**Calculated mean nearest-neighbour distance and Fermi velocity for crystals of two elements**

Calculated with PW91 in ABINIT: mean nearest-neighbour distance and Fermi velocity for 14 crystals of two elements.

<table>
<tr><th>crystal</th><th>structure</th><th>mean nearest-neighbour distance (Å)</th><th>mean Fermi velocity (×10⁵ m/s)</th></tr>
<tr><td>BaSi</td><td>Cmcm</td><td>2.95</td><td>3.269</td></tr>
<tr><td>SrSi</td><td>Cmcm</td><td>2.88</td><td>3.861</td></tr>
<tr><td>TiW</td><td>CsCl type</td><td>2.75</td><td>4.409</td></tr>
<tr><td>WN</td><td>zinc blende</td><td>2.02</td><td>4.684</td></tr>
<tr><td>MoP</td><td>WC type</td><td>2.46</td><td>5.925</td></tr>
<tr><td>WP</td><td>WC type</td><td>2.47</td><td>6.503</td></tr>
<tr><td>WN</td><td>WC type</td><td>2.20</td><td>6.872</td></tr>
<tr><td>TiN</td><td>rock salt</td><td>2.12</td><td>7.014</td></tr>
<tr><td>TiOs</td><td>CsCl type</td><td>2.68</td><td>7.517</td></tr>
<tr><td>SrAu2</td><td>P6/mmm</td><td>2.98</td><td>8.168</td></tr>
<tr><td>NbN</td><td>rock salt</td><td>2.21</td><td>8.522</td></tr>
<tr><td>Ag3Pt</td><td>Cu3Au type</td><td>2.89</td><td>8.600</td></tr>
<tr><td>ZrOs</td><td>CsCl type</td><td>2.84</td><td>8.995</td></tr>
<tr><td>HfN</td><td>rock salt</td><td>2.27</td><td>10.584</td></tr>
</table>

Sorting by mean nearest-neighbour distance gives no clear trend in Fermi velocity. Mean nearest-neighbour distance spans from 2.02 Å for WN (zinc blende) to 2.98 Å for SrAu2.